UPET calculations with PET-MAD-S 1.6 gave the surface energy and mean nearest-neighbour distance of the 7 films with (010) faces that contain silicon tabulated below.

\begin{tabular}{lrrrr}
\hline
crystal & crystal structure & film & surface energy (J/m²) & mean nearest-neighbour distance (Å) \\
\hline
Si2Ge2SnC(010) & Cm & 3.7 Å & 0.8 & 2.0455 \\
SiGeO4(010) & Cmmm & 9.2 Å & 1.3 & 1.7940 \\
WSiGe(010) & Pmmn & 4.0 Å & 1.7 & 2.5453 \\
HfSi(010) & Pnma & 3.8 Å & 2.0 & 2.5595 \\
W2Si3Ge(010) & Amm2 & 6.9 Å & 2.0 & 2.5638 \\
W3MoSi8(010) & Immm & 11.8 Å & 2.2 & 2.5541 \\
TaNbSi2(010) & Amm2 & 6.5 Å & 2.3 & 2.5892 \\
\hline
\end{tabular}

Crystals with a larger mean nearest-neighbour distance mostly have a higher surface energy. The tendency fails for W2Si3Ge(010) compared with W3MoSi8(010): mean nearest-neighbour distance 2.5638 Å against 2.5541 Å, yet surface energy 2.0 J/m² against 2.2 J/m², so its surface energy is lower despite its larger mean nearest-neighbour distance. The highest surface energy belongs to TaNbSi2(010) (2.3 J/m²), the lowest surface energy to Si2Ge2SnC(010) (0.8 J/m²). Mean surface energy: 1.4 J/m² for the 4 crystals that contain germanium, 2.2 J/m² for the rest.